Minimum direct gap, formation energy and effective electron mass of crystals of three elements

This record gives calculated minimum direct gap, formation energy and effective electron mass for 13 crystals of three elements. The calculations were run in GPAW 26.7.0 with PBEsol. The mean atomic mass column was taken from the formula, not from the calculations.

\begin{tabular}{lrrrrr}
\hline
crystal & structure & minimum direct gap (eV) & formation energy (eV/atom) & mean atomic mass (u) & electron mass (mₑ) \\
\hline
Sn2CN4 & Aea2 & 1.8 & 0.261 & 44 & 0.604 \\
In2PBr & Pmn2\_1 & 1.1 & -0.263 & 85 & 0.357 \\
Zn4SiS6 & Cc & 1.6 & -0.720 & 44 & 0.234 \\
Zn5Cd3S8 & P3m1 & 1.2 & -0.731 & 58 & 0.151 \\
Mg5HgS6 & P3m1 & 1.4 & -1.225 & 43 & 0.236 \\
CaY2Se4 & spinel & 2.0 & -1.877 & 76 & 0.467 \\
K6BrCl5 & Cmmm & 4.4 & -1.924 & 41 & 0.376 \\
SnSiO3 & R-3 & 3.0 & -2.200 & 39 & 0.855 \\
NaAsF4 & Pmn2\_1 & 4.1 & -2.207 & 29 & 1.118 \\
Mg4Ta2O9 & P-3c1 & 4.2 & -2.874 & 40 & 1.120 \\
Hf3GeO8 & C2/m & 2.4 & -3.017 & 61 & 0.529 \\
ZrHf2O6 & C222 & 4.7 & -3.147 & 60 & 0.626 \\
YTaO4 & P2\_1/c & 2.7 & -3.259 & 56 & 0.638 \\
\hline
\end{tabular}

In most cases, the crystals with the higher formation energy showed the smaller minimum direct gap. Against the tendency, K6BrCl5 shows a higher formation energy than Hf3GeO8 (-1.924 eV/atom vs. -3.017 eV/atom), while its minimum direct gap is larger (4.4 eV vs. 2.4 eV). The 3 crystals that contain sulfur had a mean minimum direct gap of 1.4 eV, the others one of 3.0 eV.